### Results for single layers that contain selenium: minimum direct gap and mean nearest-neighbour distance

Calculations with TPSS, carried out in VASP 6.6.1, gave the minimum direct gap and mean nearest-neighbour distance of 8 single layers that contain selenium shown in the table.

| crystal | minimum direct gap (eV) | mean nearest-neighbour distance (Å) |
|---|---|---|
| WSeS | 1.8 | 2.46 |
| MoSeS | 1.6 | 2.46 |
| GaInSe2 | 1.7 | 2.58 |
| WTeSe | 1.4 | 2.61 |
| MoTeSe | 1.4 | 2.61 |
| Sb2Se3 | 0.9 | 2.85 |
| Ge2Bi2Se5 | 0.9 | 2.85 |
| BiSbSe3 | 1.1 | 2.88 |

When the crystals were compared pairwise, the one with the larger mean nearest-neighbour distance usually had the smaller minimum direct gap. For BiSbSe3 and Sb2Se3, the relation was reversed: BiSbSe3 had the larger mean nearest-neighbour distance (2.88 Å, compared with 2.85 Å), yet its minimum direct gap (1.1 eV) was larger than that of Sb2Se3 (0.9 eV).